## Calculated density of states near the Fermi level, outward shift of the neighbours, maximum shift of a host atom and defect formation energy for point defects in crystals that contain hafnium

For this report, 11 point defects in crystals that contain hafnium were studied. Their density of states near the Fermi level, outward shift of the neighbours, maximum shift of a host atom and defect formation energy, as calculated with r2SCAN in VASP, are shown in the table.

| crystal | crystal structure | defect | DOS within 0.4 eV of the Fermi level (states/eV per atom) | mean outward shift of neighbours (Å) | max. shift of a host atom (Å) | defect formation energy (eV) |
|---|---|---|---|---|---|---|
| Hf2TaC3 | Immm | C vacancy (site 2 of 2), cell of 29 atoms | 0.208 | 0.09 | 0.16 | 1.54 |
| Hf4BC3 | Pm-3m | Hf vacancy (next to 6 C), cell of 31 atoms | 0.345 | 0.11 | 0.11 | 10.13 |
| Hf3TiN4 | Pm-3m | Ti vacancy, cell of 31 atoms | 0.340 | 0.10 | 0.10 | 1.55 |
| ZrHf3N4 | Pm-3m | N vacancy (next to 4 Hf and 2 Zr), cell of 31 atoms | 0.307 | -0.02 | 0.08 | 3.47 |
| HfTi2C3 | P-3m1 | Ti vacancy, cell of 23 atoms | 0.268 | 0.08 | 0.08 | 9.57 |
| Hf2InC | P6_3/mmc | C vacancy, cell of 31 atoms | 0.318 | 0.07 | 0.07 | 3.86 |
| HfH2 | I4/mmm | H vacancy, cell of 47 atoms | 0.192 | -0.03 | 0.05 | 0.62 |
| HfNbCN | R3m | Nb-on-Hf antisite, cell of 28 atoms | 0.310 | 0.00 | 0.03 | 1.27 |
| Hf2Ti3CN4 | R3m | N-on-C antisite, cell of 40 atoms | 0.353 | 0.01 | 0.03 | -1.81 |
| Hf2NbC3 | I4/mmm | Nb-on-Hf antisite, cell of 30 atoms | 0.243 | -0.02 | 0.02 | 0.93 |
| ZrHf2CN2 | P-3m1 | C-on-N antisite, cell of 24 atoms | 0.248 | -0.01 | 0.02 | 1.48 |

Looking at the defect formation energy, the two ends of the range are the Hf vacancy in Hf4BC3 with 10.13 eV and the N-on-C antisite in Hf2Ti3CN4 with -1.81 eV. When the crystals are compared, those with a higher defect formation energy usually also show a larger maximum shift of a host atom, though there may be exceptions. The Ti vacancy in HfTi2C3 departs from this tendency: its defect formation energy is higher than that of the C vacancy in Hf2TaC3 (9.57 eV against 1.54 eV), yet its maximum shift of a host atom is smaller (0.08 Å against 0.16 Å). Likewise, the C-on-N antisite in ZrHf2CN2 does not follow the pattern when it is compared with the H vacancy in HfH2. With 1.48 eV for the C-on-N antisite in ZrHf2CN2 and 0.62 eV for the H vacancy in HfH2, the C-on-N antisite in ZrHf2CN2 has the higher defect formation energy, but its maximum shift of a host atom is smaller (0.02 Å against 0.05 Å). With 1.54 eV and 1.55 eV, the C vacancy in Hf2TaC3 and the Ti vacancy in Hf3TiN4 are very close in defect formation energy. Their maximum shift of a host atom, however, is 0.16 Å for the C vacancy in Hf2TaC3 and 0.10 Å for the Ti vacancy in Hf3TiN4. Here the defects carry no charge, and the energies assume that atoms are exchanged with the pure elements.